### Crystals that contain bismuth compared by minimum optical phonon frequency, maximum zone-centre phonon frequency without LO shift and mean nearest-neighbour distance

We start from 8 crystals that contain bismuth. For each of them the table gives the minimum optical phonon frequency, maximum zone-centre phonon frequency without LO shift and mean nearest-neighbour distance, calculated at the PET-OMat-S level with UPET.

```
crystal              min. optical phonon at Γ (cm⁻¹)  max. phonon at Γ, no LO shift (cm⁻¹)  mean nearest-neighbour distance (Å)
BaBi2 (Cmcm)                                     -97                                 105.3                                3.393
LaFeBi2O6 (R3)                                    76                                 553.8                                2.165
PbBi2Te4 (I-4m2)                                 -78                                 108.8                                3.121
Y2Pt2BiSb (R3m)                                   61                                 190.1                                2.860
SrCaMn2Bi4 (P4mm)                                -49                                 169.6                                3.099
Au3BiTe4 (C2/m)                                  -59                                 160.0                                2.832
Sr2Zr2Bi3Cl3 (Amm2)                              -59                                 253.1                                2.876
TaBiSb2O10 (Amm2)                                 61                                 898.4                                1.931
```

The minimum optical phonon frequency ranges from -97 cm⁻¹ for BaBi2 to 76 cm⁻¹ for LaFeBi2O6. Compare the minimum optical phonon frequency with the maximum zone-centre phonon frequency without LO shift: where one is higher, the other is usually higher too. SrCaMn2Bi4 and Sr2Zr2Bi3Cl3 go against this. The minimum optical phonon frequency is higher for SrCaMn2Bi4 (-49 cm⁻¹) than for Sr2Zr2Bi3Cl3 (-59 cm⁻¹), whereas the maximum zone-centre phonon frequency without LO shift of SrCaMn2Bi4, 169.6 cm⁻¹, is lower than that of Sr2Zr2Bi3Cl3, 253.1 cm⁻¹.

Look for negative entries in the phonon table. By convention these are imaginary frequencies, and an imaginary frequency tells us that the structure is not stable as given.